Calculated values of density, volume per atom and shortest interatomic distance for 17 crystals of space group I4/mmm follow. Method: PBEsol. Program: the unnamed code. The mean atomic mass is not calculated but follows from the formula.

| crystal | density (g/cm³) | mean atomic mass (u) | volume per atom (Å³) | shortest distance (Å) |
|---|---|---|---|---|
| Ge | 4.98 | 73 | 24.21 | 2.448 |
| SiO2 | 1.89 | 20 | 17.61 | 1.607 |
| Al3V | 3.80 | 33 | 14.41 | 2.644 |
| YNi2B2C | 6.29 | 40 | 10.55 | 1.492 |
| BaNi2As2 | 6.97 | 81 | 19.26 | 2.330 |
| MgB2 | 2.57 | 15 | 9.88 | 1.964 |
| TiH2 | 3.95 | 17 | 6.99 | 1.896 |
| LaRu2P2 | 7.84 | 81 | 17.08 | 2.317 |
| Sr3Ru2O7 | 6.28 | 48 | 12.72 | 1.922 |
| MnAu2 | 15.52 | 150 | 16.01 | 2.738 |
| TaAl3 | 6.97 | 65 | 15.59 | 2.708 |
| BaMn2As2 | 6.80 | 79 | 19.40 | 2.372 |
| SrCo2Ge2 | 6.89 | 70 | 16.90 | 2.314 |
| Be12Mo | 3.14 | 16 | 8.30 | 2.091 |
| Mn3N2 | 6.92 | 39 | 9.25 | 1.857 |
| Al3Ru2 | 6.99 | 57 | 13.46 | 2.510 |
| TiAl3 | 3.44 | 32 | 15.57 | 2.698 |

Ge has the largest volume per atom in the table (24.21 Å³), TiH2 the smallest volume per atom (6.99 Å³). The mean atomic mass mostly follows the volume per atom, being higher in crystals whose volume per atom is larger. SiO2 is an exception: its volume per atom is larger than that of Al3Ru2 (17.61 Å³ against 13.46 Å³), yet its mean atomic mass is lower (20 u against 57 u). Likewise, the volume per atom of Ge is larger than that of MnAu2 (24.21 Å³ against 16.01 Å³), while its mean atomic mass is lower (73 u against 150 u).